# Worked example: band gaps of crystals of space group I-4m2

In this example, 10 crystals of space group I-4m2 are compared. Their band gaps were calculated with PBEsol, using FLEUR. Before these calculations, the crystal structures had been relaxed with r2SCAN. It should be kept in mind that the mean atomic mass follows from the formula and is not a result of the calculations.

```json
[
  {"crystal": "SnPb", "mean atomic mass (u)": 163.0, "band gap (eV)": 0.00},
  {"crystal": "TiGeO4", "mean atomic mass (u)": 30.7, "band gap (eV)": 2.42},
  {"crystal": "GaIn2Sb2P", "mean atomic mass (u)": 95.6, "band gap (eV)": 0.00},
  {"crystal": "NiCu2Ag", "mean atomic mass (u)": 73.4, "band gap (eV)": 0.00},
  {"crystal": "TiSnO4", "mean atomic mass (u)": 38.4, "band gap (eV)": 2.37},
  {"crystal": "TiSiO4", "mean atomic mass (u)": 23.3, "band gap (eV)": 2.09},
  {"crystal": "In2BAsP2", "mean atomic mass (u)": 62.9, "band gap (eV)": 0.00},
  {"crystal": "Ga2InSb3", "mean atomic mass (u)": 103.3, "band gap (eV)": 0.00},
  {"crystal": "AlIn2As3", "mean atomic mass (u)": 80.2, "band gap (eV)": 0.22},
  {"crystal": "Cd5TeSe4", "mean atomic mass (u)": 100.6, "band gap (eV)": 0.31}
]
```

A single element is replaced by the next one down its group in the series TiSiO4 2.09 eV, TiGeO4 2.42 eV, TiSnO4 2.37 eV. Here the band gap does not change in one direction throughout. It can be seen that band gap and mean atomic mass mostly run in opposite directions: the crystals with a larger band gap usually have a lower mean atomic mass. An exception to this tendency is formed by Cd5TeSe4 and In2BAsP2. The band gap of Cd5TeSe4 is larger (0.31 eV against 0.00 eV), yet its mean atomic mass (100.6 u) is higher than that of In2BAsP2 (62.9 u). A mean band gap of 2.29 eV is found for the 3 crystals that contain oxygen, and one of 0.08 eV for all the others.